## A table of density of states near the Fermi level, maximum atomic spin moment and work function for films with (010) faces that contain cobalt

Each of the 6 films with (010) faces that contain cobalt in this table has its density of states near the Fermi level, maximum atomic spin moment and work function from a PBEsol calculation run in SIESTA 5.4.2. The structures themselves come from an earlier relaxation with PBE.

```
crystal,crystal structure,film,DOS within 0.2 eV of the Fermi level (states/eV per atom),max. spin moment of an atom (μB),work function (eV)
MnFeCo2(010),Immm,4.1 Å,0.9,3.6,4.58
Fe3CoNi2(010),C2/m,3.6 Å,1.4,3.0,4.45
FeCo(010),P2_1/m,8.0 Å,1.0,2.9,4.71
Na2CoRuO4(010),C2/m,7.6 Å,0.5,2.6,3.18
FeCoB2(010),Pmc2_1,11.8 Å,0.7,2.5,4.52
CoNiCu(010),Imm2,5.4 Å,1.4,1.9,4.55
```

No clear link between work function and maximum atomic spin moment emerges from these rows. The work function of MnFeCo2(010) is 4.58 eV, almost that of FeCoB2(010), 4.52 eV. Their maximum atomic spin moments, 3.6 μB and 2.5 μB, are clearly apart. Across the table, maximum atomic spin moments run from 1.9 μB for CoNiCu(010) to 3.6 μB for MnFeCo2(010).